## Crystals that contain lanthanum and their elastic constant C12 and minimum optical phonon frequency

The table we put together listed the elastic constant C12 and minimum optical phonon frequency of 11 crystals that contain lanthanum, all calculated with PET-OMat-S in UPET.

\begin{tabular}{lrrr}
\hline
crystal & structure & C12 (GPa) & min. optical phonon at Γ (cm⁻¹) \\
\hline
La2TiRuO6 & R-3 & 164 & 73 \\
La2VMnO6 & R-3 & 127 & 43 \\
LaGdPt4 & F-43m & 117 & 42 \\
LaEuTi2O6 & P4/mmm & 103 & 39 \\
LaC2 & I4/mmm & 72 & 262 \\
La2AlAg5 & R-3m & 71 & 14 \\
LaCu2Si & R-3m & 63 & 106 \\
LaInN2 & P4/mmm & 57 & -207 \\
LaMgAlAu & F-43m & 51 & 71 \\
LaNdCrGa6 & F-43m & 29 & 71 \\
LaB6 & Pm-3m & 28 & 171 \\
\hline
\end{tabular}

Put side by side, elastic constant C12 and minimum optical phonon frequency showed no clear relation for these crystals. Of all the crystals, LaC2 had the highest minimum optical phonon frequency, 262 cm⁻¹, and LaInN2 had the lowest minimum optical phonon frequency, -207 cm⁻¹. In the table we put up, a negative frequency stood for an imaginary one, and that meant the structure was not stable in this form.